# The net spin moment per atom, formation energy and volume per atom of crystals of space group I4/mcm

Calculated values of the net spin moment per atom, formation energy and volume per atom are given below for 13 crystals of space group I4/mcm. They were obtained with PBE+U, using VASP. Not all of the crystals considered here are necessarily accessible in practice. Calculations of this kind do not decide that question, and some of the crystals exist only on paper.

```json
[
  {"crystal": "CaFeF4", "net moment per atom (μB)": 0.667, "formation energy (eV/atom)": -3.38, "volume per atom (Å³)": 13.45},
  {"crystal": "Sr3NiO4F", "net moment per atom (μB)": 0.000, "formation energy (eV/atom)": -2.69, "volume per atom (Å³)": 14.81},
  {"crystal": "CdFeF4", "net moment per atom (μB)": 0.000, "formation energy (eV/atom)": -2.50, "volume per atom (Å³)": 13.05},
  {"crystal": "EuCo9Ge4", "net moment per atom (μB)": 0.013, "formation energy (eV/atom)": -0.20, "volume per atom (Å³)": 13.26},
  {"crystal": "Ba3NiO4F", "net moment per atom (μB)": 0.000, "formation energy (eV/atom)": -2.65, "volume per atom (Å³)": 17.23},
  {"crystal": "BaSr2VO5", "net moment per atom (μB)": 0.000, "formation energy (eV/atom)": -2.97, "volume per atom (Å³)": 16.22},
  {"crystal": "SrLa2NiO5", "net moment per atom (μB)": 0.222, "formation energy (eV/atom)": -3.01, "volume per atom (Å³)": 15.08},
  {"crystal": "EuCo9P4", "net moment per atom (μB)": 0.021, "formation energy (eV/atom)": -0.40, "volume per atom (Å³)": 12.02},
  {"crystal": "EuAu4Sn2", "net moment per atom (μB)": 1.012, "formation energy (eV/atom)": -0.37, "volume per atom (Å³)": 23.72},
  {"crystal": "BaEu2SiO5", "net moment per atom (μB)": 1.556, "formation energy (eV/atom)": -3.31, "volume per atom (Å³)": 15.28},
  {"crystal": "Eu3In4Ge", "net moment per atom (μB)": 0.000, "formation energy (eV/atom)": -0.37, "volume per atom (Å³)": 29.98},
  {"crystal": "Ca3NiO4F", "net moment per atom (μB)": 0.000, "formation energy (eV/atom)": -2.74, "volume per atom (Å³)": 12.65},
  {"crystal": "SrGd2FeS5", "net moment per atom (μB)": 2.000, "formation energy (eV/atom)": -1.90, "volume per atom (Å³)": 21.87}
]
```

For SrLa2NiO5 and BaEu2SiO5 the volume per atom is practically the same, 15.08 Å³ against 15.28 Å³. The net spin moment per atom, however, is 0.222 μB in the one case and 1.556 μB in the other. The values of the net spin moment per atom are scattered without apparent order when they are set against the volume per atom. The 3 crystals that contain iron have a mean net spin moment per atom of 0.889 μB, while the mean for the remaining crystals is 0.282 μB.